UPET calculations with PET-OMat-S+D3(BJ) give the shear modulus and volume per atom of the 7 crystals of space group R3m that contain tellurium listed here.

| crystal | shear modulus (GPa) | volume per atom (Å³) |
|---|---|---|
| Zn5Te3S2 | 24.1 | 24.6 |
| Zn2TeSe | 22.6 | 25.4 |
| ScSb3Te3Se3 | 21.6 | 28.2 |
| Cd2TeSe | 11.7 | 31.6 |
| Hg2TeSe | 13.3 | 32.3 |
| MgZnCd3Te5 | 12.3 | 33.0 |
| Bi7SbTe12 | 17.8 | 33.6 |

A higher shear modulus tends to go with a smaller volume per atom. Bi7SbTe12 and Cd2TeSe run against this trend. The shear modulus of Bi7SbTe12 is higher (17.8 GPa against 11.7 GPa), but its volume per atom is larger (33.6 Å³ against 31.6 Å³). Along Zn2TeSe 25.4 Å³, Cd2TeSe 31.6 Å³, Hg2TeSe 32.3 Å³, each step down the group increases the volume per atom. The mean volume per atom is 27.7 Å³ for the 3 crystals that contain zinc and 31.4 Å³ for all others.